### Minimum direct gaps for a set of crystals that contain tellurium

The following values of minimum direct gaps were calculated for 6 crystals that contain tellurium with LDA, using GPAW 26.7.0 with local orbitals. The geometries used here had been relaxed with PBE. The mean atomic mass is derived from the formula of each crystal and is not a calculated quantity.

<table>
<tr><th>crystal</th><th>structure</th><th>minimum direct gap (eV)</th><th>mean atomic mass (u)</th></tr>
<tr><td>Pb3TeSe2</td><td>Immm</td><td>0.4</td><td>151</td></tr>
<tr><td>Ga2HgTe4</td><td>I-4</td><td>0.5</td><td>121</td></tr>
<tr><td>CdTe</td><td>zinc blende</td><td>0.4</td><td>120</td></tr>
<tr><td>Ga2CdTe4</td><td>I-4</td><td>0.9</td><td>109</td></tr>
<tr><td>ZnGa2Te4</td><td>I-4</td><td>0.9</td><td>102</td></tr>
<tr><td>MgTe</td><td>wurtzite</td><td>2.0</td><td>76</td></tr>
</table>

As a rule, though with exceptions, the crystals with a higher mean atomic mass have a smaller minimum direct gap. Ga2HgTe4 and CdTe run against this tendency: Ga2HgTe4 has the higher mean atomic mass (121 u against 120 u), yet its minimum direct gap is larger (0.5 eV against 0.4 eV).